The table below lists the minimum direct gaps of 10 crystals that contain tantalum, calculated with PBE in GPAW with local orbitals. Before these calculations, the structures had been relaxed with PBEsol. The mean atomic mass is listed for reference and follows from the formula, not from any calculation.

| crystal | structure | minimum direct gap (eV) | mean atomic mass (u) |
|---|---|---|---|
| Li2TaNbO6 | R3 | 3.999 | 38.37 |
| LiTaO3 | R3c | 3.598 | 47.18 |
| Ta2O5 | Pbam | 2.780 | 63.13 |
| Ta2O5 | Cmmm | 2.569 | 63.13 |
| ScTaPb2O6 | Fm-3m | 2.568 | 73.63 |
| TaPb2BiO6 | Amm2 | 1.869 | 90.03 |
| TaPb2PO6 | Amm2 | 1.777 | 72.23 |
| TaPb2AsO6 | Amm2 | 1.492 | 76.63 |
| Ta2O5 | I4/mmm | 1.473 | 63.13 |
| TaPb2SbO6 | Amm2 | 1.049 | 81.31 |

Li2TaNbO6 has the largest minimum direct gap in the table, 3.999 eV, and TaPb2SbO6 the smallest, 1.049 eV. As a rule, the minimum direct gap tends to be smaller where the mean atomic mass is higher. Against the tendency, the minimum direct gap of ScTaPb2O6 is larger than that of Ta2O5 (I4/mmm) (2.568 eV against 1.473 eV), even though ScTaPb2O6 has the higher mean atomic mass (73.63 u against 63.13 u). Down one group (TaPb2PO6 1.777 eV, TaPb2AsO6 1.492 eV, TaPb2SbO6 1.049 eV, TaPb2BiO6 1.869 eV), the minimum direct gap changes direction at least once. Splitting the table helps here: 5 crystals contain lead, with a mean minimum direct gap of 1.751 eV, while the other crystals average 2.884 eV. These results say nothing about whether every crystal listed can actually be made. Some of them exist only on paper.